**Crystals of space group P2_1: band gap and effective electron mass**

For 9 crystals of space group P2_1, the band gap and effective electron mass were calculated with r2SCAN in VASP. The values are given below. The calculations used structures previously relaxed with PBEsol. The mean atomic mass is not a calculated result. It follows from the formula.

| crystal | band gap (eV) | electron mass (mₑ) | mean atomic mass (u) |
|---|---|---|---|
| AlInBN3 | 2.79 | 0.376 | 32.4 |
| YAlInN3 | 2.49 | 0.387 | 45.5 |
| Ba2SiGeO6 | 4.64 | 0.448 | 47.1 |
| ScAlInN3 | 2.91 | 0.454 | 38.1 |
| SiGeO4 | 4.87 | 0.552 | 27.5 |
| Cs2HgCl4 | 3.41 | 0.703 | 86.9 |
| WMoS6 | 1.18 | 0.732 | 59.0 |
| YTaO4 | 3.58 | 1.431 | 55.6 |
| Fe2SbAsS2 | 0.81 | 4.342 | 62.1 |

Fe2SbAsS2 has the largest effective electron mass (4.342 mₑ) and AlInBN3 the smallest effective electron mass (0.376 mₑ). A tendency is seen for the mean atomic mass to be higher in crystals whose effective electron mass is larger. SiGeO4 and YAlInN3 run against this. SiGeO4 has the larger effective electron mass (0.552 mₑ against 0.387 mₑ), but its mean atomic mass, 27.5 u, is lower than the 45.5 u of YAlInN3.